Crystals that contain zinc, with mean nearest-neighbour distance and band gap

Given below are mean nearest-neighbour distance and band gap of 14 crystals that contain zinc, as calculated with AM05 using Quantum ESPRESSO. The mean atomic mass is not a calculated result. It follows from the formula.

| crystal | structure | mean atomic mass (u) | mean nearest-neighbour distance (Å) | band gap (eV) |
|---|---|---|---|---|
| ZnAg3 | Cu3Au type | 97 | 2.82 | 0.0 |
| KZnP | P-6m2 | 45 | 2.70 | 0.9 |
| ZnHgTeSe | R3m | 118 | 2.60 | 0.0 |
| ZnCdTeSe | Pmm2 | 96 | 2.57 | 0.5 |
| MnZn | CsCl type | 60 | 2.54 | 0.0 |
| ZrZnAg2Se4 | I-42m | 86 | 2.51 | 0.9 |
| Zn2TeSe | P-4m2 | 84 | 2.51 | 1.0 |
| Zn2Hg2SeS3 | P3m1 | 88 | 2.43 | 0.2 |
| ZrZnCu2Se4 | I-42m | 75 | 2.42 | 0.8 |
| ZnS | zinc blende | 49 | 2.32 | 2.1 |
| KZnF3 | cubic perovskite | 32 | 2.21 | 3.6 |
| Mg3ZnO4 | Pmmm | 25 | 2.11 | 2.9 |
| ZnCdSn2O6 | R3 | 51 | 2.07 | 1.2 |
| ScZnInO4 | R3m | 41 | 2.03 | 1.8 |

ZnAg3 has the largest mean nearest-neighbour distance in the table, at 2.82 Å. ScZnInO4 has the smallest, at 2.03 Å. A larger mean nearest-neighbour distance mostly goes with a smaller band gap here. Against this trend, the band gap of KZnP (0.9 eV) is larger than that of Zn2Hg2SeS3 (0.2 eV), even though the mean nearest-neighbour distance of KZnP (2.70 Å) is larger than that of Zn2Hg2SeS3 (2.43 Å).